### Calculated electron affinity and minimum direct gap of films that contain zirconium

The table below lists the electron affinity and minimum direct gap of 9 films that contain zirconium, as calculated with r2SCAN in VASP 6.6.1. All structures used here had been relaxed beforehand, with PBEsol.

```
crystal         crystal structure                    film  electron affinity (eV)  minimum direct gap (eV)
Li2ZrN2(10-11)              P-3m1                   5.0 Å                     1.0                      1.9
ZrO2(010)                    Pnma                   4.0 Å                     2.4                      5.4
YZrHCl(11-20)                 R3m                   7.0 Å                     2.7                      0.2
ZrPtGe(110)          half-Heusler                  10.8 Å                     3.8                      0.3
ZrTiO4(001)                  C2/m                  14.5 Å                     3.8                      3.7
ZrSiSO3(110)                    –   9 Å, S at the surface                     4.3                      2.6
Zr3Se2O4(100)                   –  8 Å, Se at the surface                     5.0                      1.2
Zr2SO3(100)                     –  10 Å, S at the surface                     5.2                      2.0
ZrTiS4(010)                P2_1/m                   5.5 Å                     5.7                      0.7
```

Of the crystals listed, ZrTiS4(010) has the largest electron affinity (5.7 eV), while Li2ZrN2(10-11) has the smallest electron affinity (1.0 eV). If the crystals are sorted by electron affinity, the values of minimum direct gap show no recognisable trend. If the crystals that contain sulfur are taken separately, 3 in number, their mean electron affinity is found to be 5.1 eV, compared with 3.1 eV for the remainder.